## Electronic permittivity and band gap in crystals that contain nitrogen

The table below lists the electronic permittivity and band gap of 9 crystals that contain nitrogen. I calculated all values with HLE16 in VASP. The geometries were relaxed beforehand, using r2SCAN.

```json
[
  {"crystal": "CaMg5N4 (C2)", "electronic relative permittivity": 5.37, "band gap (eV)": 1.726},
  {"crystal": "YAl2Ga3N6 (P-4m2)", "electronic relative permittivity": 5.00, "band gap (eV)": 2.544},
  {"crystal": "Ca3Mg3N4 (C2)", "electronic relative permittivity": 5.55, "band gap (eV)": 1.595},
  {"crystal": "Al2Ga3InN6 (P-4m2)", "electronic relative permittivity": 4.96, "band gap (eV)": 2.206},
  {"crystal": "Ca3N2 (R-3c)", "electronic relative permittivity": 5.37, "band gap (eV)": 1.962},
  {"crystal": "ScAl2Ga3N6 (P-4m2)", "electronic relative permittivity": 4.96, "band gap (eV)": 3.115},
  {"crystal": "SiC2N4 (Pn-3m)", "electronic relative permittivity": 2.33, "band gap (eV)": 4.826},
  {"crystal": "Ca2MgN2 (Cc)", "electronic relative permittivity": 5.45, "band gap (eV)": 1.890},
  {"crystal": "Mg3N2 (R-3c)", "electronic relative permittivity": 5.17, "band gap (eV)": 1.779}
]
```

- The band gap and the electronic permittivity largely move against each other: the larger the one, the lower the other, as a rule.
- Ca3N2 and Mg3N2 break the pattern. With 1.962 eV, Ca3N2 has the larger band gap (against 1.779 eV for Mg3N2), while its electronic permittivity of 5.37 is higher than the 5.17 of Mg3N2.
- The band gaps range from 1.595 eV for Ca3Mg3N4 up to 4.826 eV for SiC2N4.